This exercise uses 19 crystals that contain tellurium. Their mean nearest-neighbour distance and density come from calculations with optB88-vdW in SIESTA.

\begin{tabular}{lrrr}
\hline
crystal & structure & mean nearest-neighbour distance (Å) & density (g/cm³) \\
\hline
La2BeP2Te & P-6m2 & 2.52 & 4.1 \\
In4Te2SeS & P3m1 & 2.77 & 5.2 \\
Cd2TeSe & R3m & 2.73 & 5.5 \\
Sc2Ge2Te5 & P-3m1 & 2.95 & 5.5 \\
In2AgAsTe2 & I-4m2 & 2.75 & 5.6 \\
InTe & I4/mcm & 3.08 & 5.9 \\
GeBiSbTe4 & Cm & 3.02 & 6.6 \\
HfMoTe2S2 & P3m1 & 2.62 & 6.7 \\
GeBi2Te4 & R-3m & 3.09 & 7.0 \\
TaMoTe2S2 & P3m1 & 2.58 & 7.1 \\
W2Sn2Te7Se & Pm & 2.75 & 7.1 \\
Au2PTe3I2 & Pm & 2.81 & 7.4 \\
PbTe & NiAs type & 3.32 & 7.6 \\
PdTe2 & CdI2 type & 2.77 & 7.7 \\
WMoTe4 & Cc & 2.77 & 8.1 \\
WMoTe4 & P-6m2 & 2.77 & 8.1 \\
TaWTe4 & P-6m2 & 2.80 & 8.9 \\
Pt3Te2Se4 & P3m1 & 2.63 & 9.1 \\
WTe2 & P6\_3/mmc & 2.77 & 9.2 \\
\hline
\end{tabular}

Compare the density with the mean nearest-neighbour distance. No clear pattern appears.